### Bulk modulus and Poisson's ratio of crystals of space group Pm from calculation

For 11 crystals of space group Pm I calculated the bulk modulus and Poisson's ratio with PET-OMat-S, running the calculations in UPET 0.3.1. The results are in the table that follows. Not all of these crystals are known to be makeable, and calculations of this kind cannot settle that. Some exist only on paper.

\begin{tabular}{lrr}
\hline
crystal & bulk modulus (GPa) & Poisson's ratio \\
\hline
Zn3Pd3GeSn & 100.8 & 0.413 \\
Pd3Pt3Si2Ge & 181.5 & 0.372 \\
ScAlB2N4 & 169.2 & 0.346 \\
NiPdPt2Si4 & 161.9 & 0.335 \\
FeCo2NiB4 & 282.1 & 0.303 \\
CoPt2RuSi4 & 186.8 & 0.303 \\
Pt2Ru2Si3Ge & 187.7 & 0.301 \\
CoPt2IrSi4 & 190.3 & 0.301 \\
Ru4Si3Ge & 207.1 & 0.297 \\
ZrNbW2Si4 & 185.8 & 0.288 \\
ZrHfCN & 234.5 & 0.221 \\
\hline
\end{tabular}

A higher bulk modulus usually goes with a lower Poisson's ratio here. The tendency does not hold for FeCo2NiB4 and ZrNbW2Si4. The bulk modulus of FeCo2NiB4 is 282.1 GPa and that of ZrNbW2Si4 is 185.8 GPa, but the Poisson's ratio of FeCo2NiB4, 0.303, is higher than the 0.288 of ZrNbW2Si4. The highest bulk modulus in the table belongs to FeCo2NiB4, at 282.1 GPa, and the lowest to Zn3Pd3GeSn, at 100.8 GPa. If I take the 3 crystals that contain palladium, their bulk moduli average 148.1 GPa. For the rest of the table the average is 205.4 GPa.